# Volume per atom and formation energy for a set of crystals that contain hafnium

This section reports the volume per atom and formation energy of 7 crystals that contain hafnium. The values were computed at the PBE level using CP2K. The mean atomic mass requires no calculation of the crystal. It is fixed by the composition.

| crystal | structure | volume per atom (Å³) | formation energy (eV/atom) | mean atomic mass (u) |
|---|---|---|---|---|
| Li8HfO6 | R-3 | 8.99 | -2.27 | 22.0 |
| ZrHfTi2O8 | P-1 | 11.74 | -3.23 | 41.1 |
| Zr3HfSe8 | R-3m | 22.38 | -1.07 | 90.3 |
| HfGeO4 | P2_1/m | 11.74 | -2.46 | 52.5 |
| ZrHfCO | P4/mmm | 12.38 | -1.71 | 74.4 |
| Hf3Ru2 | P6_3/m | 19.83 | -0.26 | 147.5 |
| ZrHfO4 | Pnc2 | 12.49 | -3.50 | 55.6 |

- The formation energy ranges from -3.50 eV/atom for ZrHfO4 to -0.26 eV/atom for Hf3Ru2.
- The mean atomic mass and the formation energy tend to increase together.
- The tendency does not hold for ZrHfO4 and Li8HfO6. Of the two, ZrHfO4 has the higher mean atomic mass, at 55.6 u compared with 22.0 u. Its formation energy, however, is lower: -3.50 eV/atom compared with -2.27 eV/atom.

PBE usually gives volumes slightly larger than measured ones. The calculated densities are therefore slightly too low.